## Computed values of volume per atom, transverse speed of sound, Poisson's ratio and shear modulus for crystals with the zinc-blende structure

The table below lists the volume per atom, transverse speed of sound, Poisson's ratio and shear modulus of 17 crystals with the zinc-blende structure. All values were calculated with r2SCAN using VASP.

| crystal | volume per atom (Å³) | transverse speed of sound (km/s) | Poisson's ratio | shear modulus (GPa) |
|---|---|---|---|---|
| CdS | 25.459 | 1.89 | 0.37 | 17 |
| BSb | 18.158 | 3.87 | 0.16 | 91 |
| GeC | 11.940 | 5.23 | 0.18 | 159 |
| CuBr | 22.646 | 1.49 | 0.39 | 12 |
| MgTe | 33.706 | 1.92 | 0.34 | 14 |
| ScN | 14.568 | 3.73 | 0.36 | 47 |
| CuCl | 19.226 | 1.51 | 0.42 | 10 |
| TlAs | 30.747 | 1.69 | 0.30 | 22 |
| TiAs | 23.620 | 1.27 | 0.46 | 7 |
| HgS | 26.179 | 1.40 | 0.39 | 14 |
| AlAs | 22.864 | 3.50 | 0.25 | 45 |
| InP | 25.737 | 2.72 | 0.28 | 35 |
| BN | 5.896 | 10.75 | 0.12 | 404 |
| YSb | 41.782 | 1.09 | 0.44 | 5 |
| YSe | 32.377 | 1.44 | 0.42 | 9 |
| InN | 15.663 | 2.83 | 0.33 | 55 |
| InAs | 28.509 | 2.28 | 0.28 | 29 |

The volume per atom tends to be smaller where the shear modulus is higher. Comparison of InAs with CuCl shows a departure from this pattern. The shear modulus of InAs is higher (29 GPa compared with 10 GPa), whereas its volume per atom is larger (28.509 Å³ compared with 19.226 Å³). The mean volume per atom is 12.042 Å³ among the 3 crystals that contain nitrogen and 25.925 Å³ among the remaining ones. In the series InN 15.663 Å³, InP 25.737 Å³, InAs 28.509 Å³, in which a single element is replaced by the next one down its group, the volume per atom rises at each step. At one end of the range lies YSb, with a volume per atom of 41.782 Å³, and at the other end lies BN, with a volume per atom of 5.896 Å³.